# Calculated density, elastic constant C12 and elastic constant C44 of crystals that contain platinum

The table below lists the calculated density, elastic constant C12 and elastic constant C44 of 8 crystals that contain platinum. All values were obtained with PBE in CP2K.

| crystal | density (g/cm³) | C12 (GPa) | C44 (GPa) |
|---|---|---|---|
| GaPt3 (Cu3Au type) | 17.744 | 176.8 | 99.33 |
| PtGe (CsCl type) | 13.611 | 130.9 | 8.55 |
| PdPtSe2 (P-3m1) | 9.952 | 114.2 | 5.63 |
| Zn2Pt (antifluorite) | 10.099 | 97.2 | 29.96 |
| Hg2Pt (antifluorite) | 14.205 | 74.6 | 12.38 |
| PtSe (rock salt) | 12.185 | 65.7 | 12.64 |
| Li2PtC2 (P-3m1) | 5.610 | 23.8 | 11.69 |
| K2PtC2 (P-3m1) | 4.016 | 15.6 | 5.74 |

Among these crystals, GaPt3 has the highest density (17.744 g/cm³), while K2PtC2 has the lowest (4.016 g/cm³). When the crystals are compared pairwise, the one with the higher density mostly has the higher elastic constant C12 too. Not every pair follows the rule. For Hg2Pt the density is 14.205 g/cm³ and for PdPtSe2 it is 9.952 g/cm³, yet the elastic constant C12 of Hg2Pt (74.6 GPa) is lower than that of PdPtSe2 (114.2 GPa).